For 9 selenium-doped crystals that contain sulfur, the distance to the site's neighbours and substitution energy were calculated with SevenNet-0. The calculations were performed with SevenNet, and the results are collected in the table.

| crystal | crystal structure | defect | mean distance to neighbours (Å) | substitution energy (eV) |
|---|---|---|---|---|
| Sr3Sc2Cu2S2O5 | I4/mmm | Se-doped, cell of 28 atoms | 2.610 | 0.08 |
| CdS | P6_3mc | Se-doped, cell of 48 atoms | 2.667 | 0.04 |
| Cu2GeS3 | Imm2 | Se-doped, cell of 30 atoms | 2.413 | 0.24 |
| ZrSn3S8 | R-3m | Se-doped, cell of 24 atoms | 2.710 | 0.05 |
| ZnS | P6_3mc | Se-doped, cell of 48 atoms | 2.442 | 0.26 |
| NaS2 | I-42d | Se-doped, cell of 24 atoms | 2.266 | 0.05 |
| LaCuSO | P4/nmm | Se-doped, cell of 32 atoms | 2.589 | 0.11 |
| FeAsS | P2_1/c | Se-doped, cell of 36 atoms | 2.415 | 0.23 |
| KS | P-62m | Se-doped, cell of 36 atoms | 2.312 | 0.00 |

The substitution energy is highest for Se-doped ZnS (0.26 eV) and lowest for Se-doped KS (0.00 eV). For the crystals in the table, the distance to the site's neighbours gives no clear indication of the substitution energy.